Calculated volume per atom and density are given here for 15 crystals that contain gallium. The method is PBE, and the program is VASP. The mean atomic mass is not a calculated result. It follows from the formula.

| crystal | mean atomic mass (u) | volume per atom (Å³) | density (g/cm³) |
|---|---|---|---|
| Mg14AlGa (P-6m2) | 27.31 | 21.863 | 2.1 |
| Ga7InAs7P (Cm) | 72.39 | 24.063 | 5.0 |
| YGa2BiO6 (R3) | 53.33 | 12.158 | 7.3 |
| Al2Ga3InAs5N (Cm) | 63.88 | 22.207 | 4.8 |
| Ga3SbAs2 (I-4m2) | 80.13 | 25.787 | 5.2 |
| Ga2In3Te3Se2 (C2/m) | 102.46 | 27.205 | 6.3 |
| Li4Mg8Ga3Ag (Pm-3m) | 33.70 | 18.523 | 3.0 |
| GaIn2As3 (P6_3mc) | 87.35 | 27.701 | 5.2 |
| AlGaO3 (Cc) | 28.94 | 13.227 | 3.6 |
| Sc2GaInN4 (Fmmm) | 41.31 | 11.570 | 5.9 |
| GaInTeSe (P2/m) | 97.78 | 26.546 | 6.1 |
| AlGaIn3Sb5 (P1) | 105.00 | 33.855 | 5.1 |
| ScAlGa2In2N6 (Cm) | 43.76 | 13.405 | 5.4 |
| Ga4InAs2P3 (R3m) | 63.65 | 23.064 | 4.6 |
| Al2GaSb3 (P-3m1) | 81.49 | 24.139 | 5.6 |

The table shows a tendency. As the mean atomic mass grows, the volume per atom mostly grows as well. One exception is YGa2BiO6. Its mean atomic mass of 53.33 u exceeds the 27.31 u of Mg14AlGa. Its volume per atom, 12.158 Å³, is nevertheless smaller than the 21.863 Å³ of Mg14AlGa. Another departure from the tendency involves Sc2GaInN4 and AlGaO3. Of the two, Sc2GaInN4 has the higher mean atomic mass (41.31 u versus 28.94 u). Its volume per atom is smaller, however, with 11.570 Å³ versus 13.227 Å³ for AlGaO3. The volume per atom is largest for AlGaIn3Sb5 (33.855 Å³). It is smallest for Sc2GaInN4 (11.570 Å³).

A calculated crystal need not be one that can be made. Several of these exist only on paper.